The table lists minimum direct gap and ionisation energy for 14 films with (110) faces, calculated with PBE0@PBE in GPAW. Before these calculations, each structure was relaxed with PBEsol.

```
crystal          crystal structure                     film  minimum direct gap (eV)  ionisation energy (eV)
Pb3TeSe2(110)               I4/mmm                   12.5 Å                      1.8                     4.9
SiTe2(110)                   I-42d                   11.1 Å                      2.3                     6.3
AlP(110)               zinc blende                   13.6 Å                      2.8                     6.5
BAs(110)               zinc blende                   16.9 Å                      2.9                     5.8
GaP(110)                         –   10 Å, P at the surface                      3.0                     6.1
ZnTe(110)              zinc blende                   13.0 Å                      3.3                     6.0
CdSe(110)              zinc blende                    4.3 Å                      3.4                     6.6
ZnSe(110)              zinc blende                   10.0 Å                      3.5                     6.7
Cd2As2SeO6(110)                  –  11 Å, Se at the surface                      3.6                     7.5
MgO(110)                 rock salt                    4.5 Å                      3.6                     6.1
MgCdSe2(110)                 I-42d                    4.2 Å                      4.0                     7.1
SiGeO4(110)                 I4_1md                    4.3 Å                      5.8                    10.4
MgWO4(110)                I4_1/amd                    7.1 Å                      6.3                     8.8
ZrHfO4(110)                 I4_1/a                    3.6 Å                      6.4                     7.6
```

A larger minimum direct gap is mostly found in crystals whose ionisation energy is higher. Compare SiTe2(110) and ZnTe(110): the ionisation energy is higher for SiTe2(110) (6.3 eV, against 6.0 eV), but the minimum direct gap is smaller (2.3 eV, against 3.3 eV). The tendency also fails for AlP(110) and MgO(110). With 6.5 eV against 6.1 eV, AlP(110) has the higher ionisation energy, while its minimum direct gap is smaller: 2.8 eV against 3.6 eV. The 5 crystals that contain oxygen have a mean minimum direct gap of 5.1 eV, the others one of 3.0 eV. Cd2As2SeO6(110) and ZrHfO4(110) match in ionisation energy (7.5 eV against 7.6 eV) but not in minimum direct gap (3.6 eV against 6.4 eV). ZrHfO4(110) has the largest minimum direct gap in the table, 6.4 eV, and Pb3TeSe2(110) the smallest, 1.8 eV.